**Crystals that contain niobium: formation energy and Young's modulus**

The table lists the formation energy and Young's modulus of 11 crystals that contain niobium, calculated with rVV10 in the unnamed code. The mean atomic mass follows directly from the composition and is not a calculated quantity.

```
crystal   structure  mean atomic mass (u)  formation energy (eV/atom)  Young's modulus (GPa)
ZrNb3S8       P-3m1                 52.20                     −1.2578                   74.7
NbMoS4           Cm                 52.85                     −1.0635                   80.5
NbMo3S8        Imm2                 53.10                     −1.0118                   82.0
NbRuS4        P-6m2                 53.70                     −0.7218                   58.7
NbSbS4        P-6m2                 57.15                     −0.5386                   41.9
NbWMo2S8      P-6m2                 60.43                     −0.9900                   82.2
TaNbS4        P-3m1                 67.02                     −1.1631                   77.9
TaNbS4        P-6m2                 67.02                     −1.1633                   77.6
TiNbSe       P4/nmm                 73.25                     −0.7097                   98.8
Ta3NbS8       P-3m1                 74.35                     −1.1441                   73.9
NbSbSe4       P-6m2                 88.43                     −0.3226                   25.7
```

The highest Young's modulus belongs to TiNbSe and the lowest Young's modulus to NbSbSe4. Young's modulus and formation energy show no consistent trend with respect to each other here.